### Crystals that contain tellurium compared by densities of states near the Fermi level

Using FLEUR at the LDA level, we computed the densities of states near the Fermi level of 9 crystals that contain tellurium. The table collects these results. Each crystal structure was first relaxed with r2SCAN+D3(BJ), and the calculations started from these geometries. Unlike the other values, the mean atomic mass needs no calculation beyond the formula.

```
crystal,structure,DOS within 0.2 eV of the Fermi level (states/eV per atom),mean atomic mass (u)
ReWTe2Se2,P3m1,0.620,130.53
TaWTe2Se2,P3m1,0.515,129.66
HfTeSe,C2/m,0.134,128.35
SnTe2,CdI2 type,0.573,124.64
NbPtTe2Se2,Pm,0.616,116.85
ZrTe2,CdI2 type,0.328,115.47
ZrTe2,R-3m,0.350,115.47
Zr3Te5Se,R3,0.285,110.07
NbMoTeSe3,P3m1,0.613,92.23
```

The density of states near the Fermi level is highest for ReWTe2Se2, at 0.620 states/eV per atom, and lowest for HfTeSe, at 0.134 states/eV per atom. Knowing the density of states near the Fermi level of a crystal here tells us little about its mean atomic mass. A calculation like this cannot show that a crystal can be made, and some of the crystals listed have so far existed only on paper.